Computed density and Young's modulus for a set of crystals that contain tungsten

The density and Young's modulus in this table belong to 13 crystals that contain tungsten and result from calculations with PET-OMat-S in UPET.

```
crystal        structure  density (g/cm³)  Young's modulus (GPa)
Ni2Pt2WMo3          Pmm2           14.094                  262.2
HfVW2Si4              Pm            9.969                  233.1
W5Mo3N8             C2/m           13.422                  521.5
Ta2Nb2WMoC3N3         Cm           11.678                  416.9
Ti2CrWC4            R-3m            8.001                  393.3
W5Ge3           P6_3/mcm           15.084                  162.5
HfW2N3              P2/m           15.161                  188.4
TaW7N8              Fmm2           15.693                  381.3
TiTaWC3             I4mm           11.645                  445.8
Ag2Pt2WMo3          Pmm2           14.113                  165.0
CrW3               Fm-3m           16.575                  322.4
Ti2W2Si3Ge            Pm            8.402                  189.5
TiAl2Co2W             Pm            8.322                  270.6
```

If you sort by Young's modulus, the densities come out with no clear pattern.